**Results for crystals of two elements: density and mean nearest-neighbour distance**

We calculated the density and mean nearest-neighbour distance of 13 crystals of two elements with PBE, using SIESTA 5.4.2, and collect the results here.

\begin{tabular}{lrrr}
\hline
crystal & structure & density (g/cm³) & mean nearest-neighbour distance (Å) \\
\hline
HfIr3 & Cu3Au type & 20.1 & 2.806 \\
TaRh3 & Cu3Au type & 13.8 & 2.754 \\
Cu3Au & Cu3Au type & 11.9 & 2.675 \\
NiMo & P4/mmm & 9.7 & 2.636 \\
GePb & I-4m2 & 8.6 & 3.003 \\
Cu2Sb & P4/nmm & 8.1 & 2.624 \\
NbN & WC type & 8.1 & 2.239 \\
In4Pd & Ccce & 7.5 & 2.829 \\
MgZn2 & C2/c & 5.2 & 2.772 \\
PdF4 & I4\_1md & 4.6 & 1.915 \\
SrS & rock salt & 3.5 & 3.039 \\
Y2Cl3 & C2/m & 3.4 & 2.747 \\
Li3Si & Cu3Au type & 1.3 & 2.811 \\
\hline
\end{tabular}

Of all the crystals listed, SrS has the largest mean nearest-neighbour distance (3.039 Å) and PdF4 the smallest (1.915 Å). The density and the mean nearest-neighbour distance do not show any clear connection across these crystals.